### Table of density of states near the Fermi level and volume per atom for crystals of two elements

The table lists density of states near the Fermi level and volume per atom for 16 crystals of two elements, calculated with TPSS in VASP. The mean atomic mass is given by the formula rather than calculated.

\begin{tabular}{lrrr}
\hline
crystal & DOS within 0.2 eV of the Fermi level (states/eV per atom) & mean atomic mass (u) & volume per atom (Å³) \\
\hline
PbBi (WC type) & 0.565 & 208.09 & 30.96 \\
PbAs (WC type) & 0.596 & 141.06 & 25.32 \\
IrGe (Pnma) & 0.527 & 132.43 & 15.66 \\
ZnCd3 (Cu3Au type) & 0.347 & 100.65 & 19.77 \\
BaAs2 (P6/mmm) & 0.480 & 95.72 & 28.56 \\
GeSn (wurtzite) & 0.037 & 95.67 & 28.57 \\
VRu3 (Cu3Au type) & 1.169 & 88.54 & 13.47 \\
HfB2 (P6/mmm) & 0.102 & 66.70 & 9.82 \\
Ti3Sn (P6\_3/mmc) & 1.038 & 65.58 & 17.61 \\
AlRh (CsCl type) & 0.260 & 64.95 & 13.34 \\
RuSi (P6\_3/mmc) & 0.300 & 64.58 & 16.84 \\
AlRu (CsCl type) & 0.797 & 64.03 & 13.38 \\
Be2Sn (antifluorite) & 0.176 & 45.58 & 16.43 \\
CuO (wurtzite) & 1.151 & 39.77 & 11.43 \\
NiSi2 (fluorite) & 0.304 & 38.29 & 13.08 \\
TiH2 (fluorite) & 0.570 & 16.63 & 7.12 \\
\hline
\end{tabular}

The table shows no clear relation between volume per atom and density of states near the Fermi level. The density of states near the Fermi level ranges from 0.037 states/eV per atom for GeSn to 1.169 states/eV per atom for VRu3.